Change in volume per atom and distance to the site's neighbours for a set of point defects in crystals that contain titanium

This table gives the change in volume per atom and distance to the site's neighbours of 15 point defects in crystals that contain titanium. The figures were calculated, using PET-MAD-S 1.6 within UPET.

| crystal | crystal structure | defect | change in volume (%) | mean distance to neighbours (Å) |
|---|---|---|---|---|
| Ti3Rh5 | Pbam | 10% Pd | 0.4 | 2.79 |
| TiW7 | Cmmm | 14.3% Ta | 1.4 | 2.79 |
| Ti3Sb | Pm-3n | P-doped, cell of 32 atoms | -2.0 | 2.77 |
| ZrTiCu2 | Cm | 25% Ag | -0.1 | 2.76 |
| Ti4Si3Ge | P2/m | 8.33% Al, −1% biaxial strain in the (001) plane | 0.4 | 2.75 |
| HfTi3Si4 | Pm | 12.5% Al | 1.4 | 2.66 |
| TiSi2 | Cmcm | 5% Ge | 0.7 | 2.61 |
| Zr2HfTi3N6 | Cm | 8.33% S | 4.5 | 2.42 |
| TiTaC2 | R-3m | F-doped, cell of 28 atoms | 1.3 | 2.39 |
| TiN | rock salt | 6.25% S | 3.5 | 2.33 |
| TiMo3CN3 | P3m1 | 16.7% F | 0.4 | 2.31 |
| Hf2TiN3 | I4/mmm | Zr-doped, cell of 30 atoms | 0.3 | 2.26 |
| Ti3GeC2 | P6_3/mmc | 25% B | 2.1 | 2.22 |
| HfTi3N2 | Pmn2_1 | 25% C | 1.4 | 2.15 |
| TiAl3C3 | P6_3/mmc | N-doped, cell of 42 atoms | -0.4 | 1.92 |

The distance to the site's neighbours and the change in volume per atom show no obvious connection across these crystals. Compare TiW7 with 14.3% Ta and P-doped Ti3Sb: their distances to the site's neighbours are almost equal, at 2.79 Å and 2.77 Å, whereas their changes in volume per atom differ markedly, at 1.4 % and -2.0 %.